# A comparison of Drude plasma energy and product of resistivity and mean free path across crystals of the CsCl type

The table below lists the Drude plasma energy and product of resistivity and mean free path of 7 crystals of the CsCl type, as calculated with PBE in GPAW. Unlike the other quantities, the mean atomic mass is not calculated but derived from the chemical formula.

| crystal | Drude plasma energy (eV) | resistivity × mean free path (×10⁻¹⁶ Ω m²) | mean atomic mass (u) |
|---|---|---|---|
| NbMo | 8.221 | 6.399 | 94.43 |
| InRh | 4.819 | 12.103 | 108.86 |
| BePd | 7.041 | 7.798 | 57.72 |
| HfOs | 4.156 | 25.200 | 184.36 |
| LuMg | 4.768 | 10.124 | 99.64 |
| AuMo | 6.245 | 5.168 | 146.46 |
| MgPd | 7.539 | 8.153 | 65.36 |

As a rule, though with some exceptions, the crystals with a higher Drude plasma energy are those with a smaller product of resistivity and mean free path. MgPd departs from this trend. Its Drude plasma energy is higher than that of AuMo (7.539 eV against 6.245 eV), yet its product of resistivity and mean free path is larger (8.153 ×10⁻¹⁶ Ω m² against 5.168 ×10⁻¹⁶ Ω m²).